# Crystals of three elements, calculated band gaps

We ran PBEsol+D3(BJ) calculations in SIESTA 5.4.2 for 17 crystals of three elements. The table shows the resulting band gaps. All calculations start from structures relaxed with PBEsol. The mean atomic mass follows directly from each formula. PBEsol+D3(BJ) tends to give band gaps that are too small compared with measurements.

```
crystal   structure  mean atomic mass (u)  band gap (eV)
LaBO3          Pnma                  39.5            4.8
Ca2PbF6       P-3m1                  44.6            4.7
Al2GaN3      Cmc2_1                  27.6            3.4
Ga3InO6          R3                  42.0            2.0
InAlN2       Pna2_1                  42.5            1.7
Al3AsP2          Cm                  36.3            1.6
Al2InAs3      I-4m2                  65.6            1.1
GaInP2       Pmn2_1                  61.6            1.1
ZnCdTe2       I-42d                 108.2            1.0
Al2GaSb3         Cc                  81.5            1.0
Cd2SeS       Pmc2_1                  84.0            0.9
ZnCdTe2         R3m                 108.2            0.9
Al2InSb3      I-4m2                  89.0            0.9
K4ZnAs2        R-3m                  53.1            0.8
Cd5TeS4         R3m                  81.8            0.0
ZnSnN2          R3m                  53.0            0.0
AgAuTe         Cmcm                 144.1            0.0
```

Among the entries, 4 contain tellurium. Their band gap averages 0.5 eV, while the other crystals average 1.8 eV. A larger band gap mostly goes with a lower mean atomic mass here. The tendency does not hold for ZnCdTe2 (I-42d) compared with ZnSnN2. ZnCdTe2 (I-42d) has the larger band gap, 1.0 eV against 0.0 eV. Its mean atomic mass of 108.2 u is still higher than the 53.0 u of ZnSnN2. The comparison of Ca2PbF6 with Al3AsP2 gives one more exception. Here Ca2PbF6 has the larger band gap of the two, at 4.7 eV compared with 1.6 eV. But Ca2PbF6 has a higher mean atomic mass, at 44.6 u compared with 36.3 u for Al3AsP2.